Computed gap between filled and empty levels and defect formation energy for point defects in crystals that contain beryllium

I've put the gap between filled and empty levels and defect formation energy of 10 point defects in crystals that contain beryllium into the table below. The figures come from PBEsol calculations run in the unnamed code.

<table>
<tr><th>crystal</th><th>crystal structure</th><th>defect</th><th>gap between filled and empty levels (eV)</th><th>defect formation energy (eV)</th></tr>
<tr><td>Zn3Be2SeS4</td><td>R3m</td><td>Se-on-S antisite (site 2 of 4), cell of 40 atoms</td><td>2.1</td><td>0.61</td></tr>
<tr><td>Be4CdSe2S3</td><td>R3m</td><td>Be-on-S antisite (site 1 of 3), cell of 40 atoms</td><td>0.0</td><td>6.99</td></tr>
<tr><td>BeTe</td><td>wurtzite</td><td>Be interstitial, cell of 49 atoms</td><td>0.7</td><td>3.65</td></tr>
<tr><td>BeCdGe2As4</td><td>I-4</td><td>Li interstitial, cell of 33 atoms</td><td>0.0</td><td>−0.21</td></tr>
<tr><td>Zn5Be2Se3S4</td><td>R3m</td><td>Zn interstitial, cell of 57 atoms</td><td>0.0</td><td>3.55</td></tr>
<tr><td>KBe2BO3F2</td><td>R32</td><td>B vacancy, cell of 35 atoms</td><td>0.1</td><td>11.72</td></tr>
<tr><td>BeCu2GeTe4</td><td>I-4</td><td>Ge interstitial, cell of 41 atoms</td><td>0.0</td><td>1.45</td></tr>
<tr><td>BeSnAsP</td><td>Cc</td><td>As vacancy, cell of 31 atoms</td><td>0.0</td><td>1.93</td></tr>
<tr><td>BeO</td><td>P4_2/mnm</td><td>Be vacancy, cell of 31 atoms</td><td>0.0</td><td>8.95</td></tr>
<tr><td>ZnBe2Cd3Te6</td><td>P1</td><td>Te vacancy (site 4 of 6), cell of 35 atoms</td><td>1.5</td><td>2.91</td></tr>
</table>

Of all the crystals here, the B vacancy in KBe2BO3F2 has the highest defect formation energy (11.72 eV) and the Li interstitial in BeCdGe2As4 the lowest (−0.21 eV). I can't see any clear relation between defect formation energy and gap between filled and empty levels in this table.

For clarity, the defects are neutral and their energies assume atoms are exchanged with the pure elements.